The table collects calculated minimum optical phonon frequency, Young's modulus, lattice parameter a and elastic constant C12 for 20 crystals of space group Pm-3n. The method was PBEsol, and the program Quantum ESPRESSO.

| crystal | min. optical phonon at Γ (cm⁻¹) | Young's modulus (GPa) | a (Å) | C12 (GPa) |
|---|---|---|---|---|
| W3Si | 109.1 | 386.6 | 4.90 | 164.9 |
| V3Sn | 92.2 | 28.5 | 4.90 | 160.3 |
| Mo3Si | 146.9 | 359.0 | 4.86 | 151.9 |
| AgMo3 | 104.6 | 185.6 | 4.98 | 149.7 |
| V3Ir | 136.0 | 336.5 | 4.73 | 147.4 |
| V3Pt | 92.9 | 278.7 | 4.75 | 145.5 |
| Nb3Os | 127.4 | 254.7 | 5.11 | 142.4 |
| Cr3Si | 218.7 | 417.5 | 4.46 | 141.6 |
| V3Rh | 154.6 | 295.7 | 4.72 | 137.0 |
| TiMo3 | 122.3 | 191.4 | 4.98 | 133.9 |
| Nb3Ir | 108.9 | 282.1 | 5.11 | 133.1 |
| AlMo3 | 162.0 | 332.6 | 4.92 | 130.0 |
| V3Co | 169.2 | 307.1 | 4.59 | 126.3 |
| Ta3Au | 77.8 | 203.8 | 5.17 | 119.0 |
| V3Sb | 110.2 | 229.4 | 4.87 | 116.3 |
| Al3Pt | 88.8 | 129.2 | 4.94 | 116.2 |
| Ti3Sb | 97.4 | 80.2 | 5.15 | 83.7 |
| Ti3Cu | 132.3 | 156.8 | 4.92 | 81.2 |
| Ti3Hg | 93.5 | 194.4 | 5.12 | 69.2 |
| Hf3Ge | 74.5 | 131.2 | 5.37 | 63.8 |

Of all the crystals listed, Cr3Si has the highest minimum optical phonon frequency (218.7 cm⁻¹) and Hf3Ge the lowest (74.5 cm⁻¹). There is a tendency for minimum optical phonon frequency and Young's modulus to go together: a higher minimum optical phonon frequency generally comes with a higher Young's modulus. Compare Ti3Cu with V3Pt. The minimum optical phonon frequency of Ti3Cu is 132.3 cm⁻¹, that of V3Pt 92.9 cm⁻¹, and yet the Young's modulus of Ti3Cu (156.8 GPa) is lower than that of V3Pt (278.7 GPa).